Calculated values (r2SCAN, VASP) of the minimum direct gap and effective hole mass are tabulated for 7 crystals of two elements. Prior to these calculations, all structures had been relaxed with HSE06+D3. The mean atomic mass requires no calculation beyond the formula.

```
crystal  structure  minimum direct gap (eV)  hole mass (mₑ)  mean atomic mass (u)
CS2           Pbcn                      3.4           1.447                 25.38
Te2C          Pbcn                      1.2           0.485                 89.07
CO2           Pnma                      7.3           4.194                 14.67
SO2           Aea2                      3.8           2.145                 21.35
Bi2Te3        R-3m                      0.7           0.149                160.15
Se2C          Pbcn                      2.6           0.965                 56.65
WS2            R3m                      2.1           0.709                 82.65
```

Of all entries, the effective hole mass is largest for CO2, at 4.194 mₑ, and smallest for Bi2Te3, at 0.149 mₑ. The order by the mean atomic mass is the exact reverse of the order by the effective hole mass, without exception.